### Density, mean nearest-neighbour distance and shear modulus across crystals of space group Cm

The table below lists the calculated density, mean nearest-neighbour distance and shear modulus of 9 crystals of space group Cm. All values were obtained with PET-OMAD-S+D3(BJ) in UPET.

```
crystal,density (g/cm³),mean nearest-neighbour distance (Å),shear modulus (GPa)
AlGaInSb3,5.4,2.65,23.83
Zn6Se5S,5.4,2.37,28.79
AlGaInAs3,5.1,2.46,30.73
Al5GaSb2P4,3.6,2.39,34.02
AlGaInP3,4.0,2.37,37.20
MoTeSe,8.0,2.57,42.77
AlGaInN3,5.8,1.93,81.04
Y4ScInN6,6.3,2.32,112.88
YSc2Al2N5,4.8,2.09,141.44
```

The highest shear modulus in the table belongs to YSc2Al2N5 (141.44 GPa), the lowest to AlGaInSb3 (23.83 GPa). Where the shear modulus is higher, the mean nearest-neighbour distance is generally smaller. One departure from the rule concerns MoTeSe and Zn6Se5S. Although MoTeSe has the higher shear modulus (42.77 GPa, compared with 28.79 GPa), its mean nearest-neighbour distance of 2.57 Å is larger than the 2.37 Å of Zn6Se5S. The sequence AlGaInN3 81.04 GPa, AlGaInP3 37.20 GPa, AlGaInAs3 30.73 GPa, AlGaInSb3 23.83 GPa exchanges one element for the next one down its group, and the shear modulus decreases steadily along the way.